For each of 18 point defects in crystals that contain nickel, the table gives defect formation energy and maximum shift of a host atom. These are PET-OMat-S results obtained with UPET.

```
crystal     crystal structure                                                                        defect  defect formation energy (eV)  max. shift of a host atom (Å)
AlCoNiCu                I-4m2                                           Co-on-Al antisite, cell of 32 atoms                         1.255                          0.058
NiPdAs                  P-62m                                                  Ni vacancy, cell of 26 atoms                         0.447                          0.060
MnNiSb           half-Heusler                                                  Ni vacancy, cell of 23 atoms                         1.246                          0.103
NiSi2                  I4/mcm  Ni-on-Si antisite, +0.8% biaxial strain in the (001) plane, cell of 24 atoms                         0.227                          0.164
FeNi6Pt                P4/mmm                                                  Fe vacancy, cell of 31 atoms                         1.868                          0.032
In2Ni6BiSb               Pmm2                                    In vacancy (site 1 of 2), cell of 29 atoms                         2.445                          0.684
LaNiSi                 I4_1md                                           Si-on-Ni antisite, cell of 30 atoms                        -0.367                          0.079
VNiSi            half-Heusler                                              V interstitial, cell of 25 atoms                         0.892                          0.108
Ni                        fcc                                             Ni interstitial, cell of 28 atoms                         5.657                          0.331
LuNi4Sn                 F-43m                                                  Lu vacancy, cell of 23 atoms                         2.490                          0.486
NiCu5Sn2                 Pmm2                                    Sn vacancy (site 1 of 2), cell of 31 atoms                         1.784                          0.167
Ni20Sn3B6               Fm-3m                                    Ni vacancy (3-fold site), cell of 28 atoms                         1.565                          0.389
NiCu9Pt2                 Cmmm                             Ni-on-Cu antisite (site 2 of 4), cell of 24 atoms                         0.230                          0.014
V3Co2NiSi3               P3m1                                   Si vacancy (next to 4 Co), cell of 35 atoms                         3.178                          0.693
NiPtSi2                Pmc2_1                                                  Ni vacancy, cell of 31 atoms                         1.778                          0.187
AlCoNi                   P3m1                                           Ni-on-Co antisite, cell of 27 atoms                        -0.248                          0.017
MnNi3              Cu3Au type                                              C interstitial, cell of 33 atoms                         0.170                          0.079
NiIrSi2                  Pmm2             Ni-on-Si antisite (next to 2 Ir, 4 Ni and 6 Si), cell of 32 atoms                         0.914                          0.157
```

The table shows a tendency toward a higher defect formation energy in crystals with a larger maximum shift of a host atom. Compare the Ni-on-Si antisite in NiSi2 and the Fe vacancy in FeNi6Pt: maximum shift of a host atom 0.164 Å against 0.032 Å, defect formation energy 0.227 eV against 1.868 eV. Here the larger maximum shift of a host atom comes with a defect formation energy that is lower. Of the crystals listed, the Si vacancy in V3Co2NiSi3 has the largest maximum shift of a host atom and the Ni-on-Cu antisite in NiCu9Pt2 the smallest. The energies given are for neutral defects, with the pure elements as the source and sink of exchanged atoms.